# Density of states near the Fermi level and Fermi velocity across elemental crystals

This brief covers 8 elemental crystals. The density of states near the Fermi level and Fermi velocity in the table come from my rSCAN calculations in VASP. The crystal structures were relaxed beforehand with r2SCAN.

```json
[
  {"crystal": "Ag", "structure": "R-3m", "DOS within 0.2 eV of the Fermi level (states/eV per atom)": 0.27, "mean Fermi velocity (×10⁵ m/s)": 14.0},
  {"crystal": "Si", "structure": "I4_1/amd", "DOS within 0.2 eV of the Fermi level (states/eV per atom)": 0.34, "mean Fermi velocity (×10⁵ m/s)": 13.1},
  {"crystal": "Ge", "structure": "I4_1/amd", "DOS within 0.2 eV of the Fermi level (states/eV per atom)": 0.37, "mean Fermi velocity (×10⁵ m/s)": 14.2},
  {"crystal": "In", "structure": "I4_1/amd", "DOS within 0.2 eV of the Fermi level (states/eV per atom)": 0.52, "mean Fermi velocity (×10⁵ m/s)": 13.5},
  {"crystal": "Pb", "structure": "I4_1/amd", "DOS within 0.2 eV of the Fermi level (states/eV per atom)": 0.56, "mean Fermi velocity (×10⁵ m/s)": 12.6},
  {"crystal": "Nb", "structure": "Fddd", "DOS within 0.2 eV of the Fermi level (states/eV per atom)": 1.07, "mean Fermi velocity (×10⁵ m/s)": 5.8},
  {"crystal": "Nb", "structure": "fcc", "DOS within 0.2 eV of the Fermi level (states/eV per atom)": 1.37, "mean Fermi velocity (×10⁵ m/s)": 5.3},
  {"crystal": "Nb", "structure": "bcc", "DOS within 0.2 eV of the Fermi level (states/eV per atom)": 1.49, "mean Fermi velocity (×10⁵ m/s)": 5.7}
]
```

Of all entries, Nb (bcc) shows the highest density of states near the Fermi level, 1.49 states/eV per atom. At the other end is Ag, with 0.27 states/eV per atom. Where the Fermi velocity is higher, the density of states near the Fermi level is usually lower. Compare Ge with Ag: Ge has the higher Fermi velocity (14.2 ×10⁵ m/s versus 14.0 ×10⁵ m/s), but a density of states near the Fermi level (0.37 states/eV per atom) that is higher than that of Ag (0.27 states/eV per atom).